Films that contain oxygen: work function, density of states near the Fermi level and surface energy

Here is a table of 15 films that contain oxygen with their work function, density of states near the Fermi level and surface energy, all calculated with r2SCAN in VASP.

| crystal | crystal structure | film | work function (eV) | DOS within 0.2 eV of the Fermi level (states/eV per atom) | surface energy (J/m²) |
|---|---|---|---|---|---|
| CsO2(001) | I4/mmm | 17.9 Å | 4.33 | 2.381 | 0.1 |
| Ti4CO(110) | I4_1md | 4.9 Å | 3.34 | 1.127 | 2.7 |
| Sr2AlO4(001) | I4/mmm | 6.2 Å | 4.18 | 1.076 | 0.7 |
| Ag3O4(010) | P2_1/c | 4.6 Å | 6.46 | 0.730 | 1.1 |
| AuO(001) | C2/c | 10.2 Å | 5.94 | 0.700 | 1.2 |
| RhO2(110) | rutile | 12.7 Å | 6.68 | 0.698 | 1.5 |
| Zr3O2(10-11) | R-3c | 6.9 Å | 2.94 | 0.680 | 1.8 |
| ZrO(10-11) | P-62m | 5.2 Å | 3.12 | 0.545 | 1.7 |
| Nb4O5(001) | P4_2/nmc | 4.8 Å | 4.21 | 0.517 | 2.2 |
| Sc2CO(10-10) | R-3m | 5.6 Å | 3.81 | 0.482 | 2.9 |
| RuO3(11-20) | P6_322 | 11.8 Å | 6.80 | 0.452 | 0.7 |
| Rh2WO6(001) | P4_2/mnm | 4.5 Å | 4.85 | 0.420 | 2.1 |
| Sr2VO4(001) | I4/mmm | 18.8 Å | 1.98 | 0.312 | 0.7 |
| TiNbO4(100) | I-4m2 | 5.9 Å | 3.44 | 0.206 | 0.9 |
| Cd4HgO5(001) | I4/m | 4.7 Å | 5.11 | 0.150 | 0.7 |

I could not see any consistent connection between the work functions and the densities of states near the Fermi level in this set. The highest density of states near the Fermi level in the table belongs to CsO2(001) (2.381 states/eV per atom), and the lowest to Cd4HgO5(001) (0.150 states/eV per atom).